# Electron affinity, ionisation energy and band gap for a set of films that contain aluminium

For 12 films that contain aluminium, the electron affinity, ionisation energy and band gap were calculated with HSE06@PBE using GPAW 26.7.0, and the results are collected in the table below. Prior to these calculations, the crystal structures were relaxed with r2SCAN.

| crystal | crystal structure | film | electron affinity (eV) | ionisation energy (eV) | band gap (eV) |
|---|---|---|---|---|---|
| AlGaAsP(010) | Cm | 5.9 Å | 4.71 | 5.79 | 1.08 |
| AlGa3As2P2(010) | Cm | 7.9 Å | 3.83 | 5.66 | 1.84 |
| AlInSbP(11-20) | P3m1 | 8.5 Å | 3.60 | 5.45 | 1.85 |
| GaAlAs2(11-20) | P3m1 | 8.0 Å | 3.58 | 5.73 | 2.14 |
| AlBPN(11-20) | P3m1 | 11.1 Å | 3.10 | 5.42 | 2.32 |
| AlP(10-10) | wurtzite | 10.0 Å | 3.52 | 6.15 | 2.63 |
| AlAgO2(010) | Pna2_1 | 3.4 Å | 4.32 | 7.32 | 3.00 |
| Al4GaP5(100) | Imm2 | 3.9 Å | 3.45 | 6.49 | 3.04 |
| AlInO3(11-20) | R3m | 11.4 Å | 4.40 | 7.66 | 3.25 |
| GaAlN2(11-20) | P3m1 | 6.3 Å | 3.19 | 6.69 | 3.51 |
| AlN(110) | zinc blende | 15.5 Å | 2.50 | 6.57 | 4.08 |
| CaLaAlO4(100) | I4mm | 7.4 Å | 1.38 | 5.93 | 4.54 |

- Of the crystals in the table, CaLaAlO4(100) has the largest band gap (4.54 eV) and AlGaAsP(010) the smallest (1.08 eV).
- In most cases, a higher ionisation energy is accompanied by a larger band gap.
- The tendency does not hold for AlAgO2(010) and CaLaAlO4(100). The ionisation energy is 7.32 eV for AlAgO2(010) and 5.93 eV for CaLaAlO4(100), but the band gap of AlAgO2(010), 3.00 eV, is smaller than the 4.54 eV of CaLaAlO4(100).
- The 3 crystals that contain arsenic have a mean band gap of 1.69 eV, against 3.14 eV for the remaining crystals.